The table holds calculated formation energy, volume per atom and net spin moment per atom for 9 crystals that contain oxygen. The method was PBE+D3(BJ), and the program was the unnamed code.

\begin{tabular}{lrrrr}
\hline
crystal & structure & formation energy (eV/atom) & volume per atom (Å³) & net moment per atom (μB) \\
\hline
Zn3Cu5O8 & P4mm & -0.59 & 12.23 & 0.049 \\
Cr2S3O3 & Cmm2 & -0.80 & 24.76 & 0.499 \\
RuWO4 & P-6m2 & -1.11 & 11.64 & 0.126 \\
Mg2CuHgO4 & R3m & -1.49 & 10.57 & 0.129 \\
Sr2CdFe2Sb2O8 & I4/mmm & -1.54 & 13.87 & 0.356 \\
VBrO & Pmmn & -1.68 & 17.70 & 0.667 \\
Sr2MgFe2Sb2O8 & I4/mmm & -1.76 & 13.39 & 0.368 \\
Sr2CaFe2Sb2O8 & I4/mmm & -1.85 & 13.81 & 0.357 \\
NaTiWO4 & P3m1 & -2.10 & 10.83 & 0.099 \\
\hline
\end{tabular}

VBrO has the largest net spin moment per atom in the table, 0.667 μB. The smallest net spin moment per atom belongs to Zn3Cu5O8, with 0.049 μB. Crystals with a larger net spin moment per atom mostly have a larger volume per atom as well. The trend has exceptions. One is Mg2CuHgO4. Its net spin moment per atom is 0.129 μB, above the 0.049 μB of Zn3Cu5O8. But its volume per atom, 10.57 Å³, is smaller than the 12.23 Å³ of Zn3Cu5O8.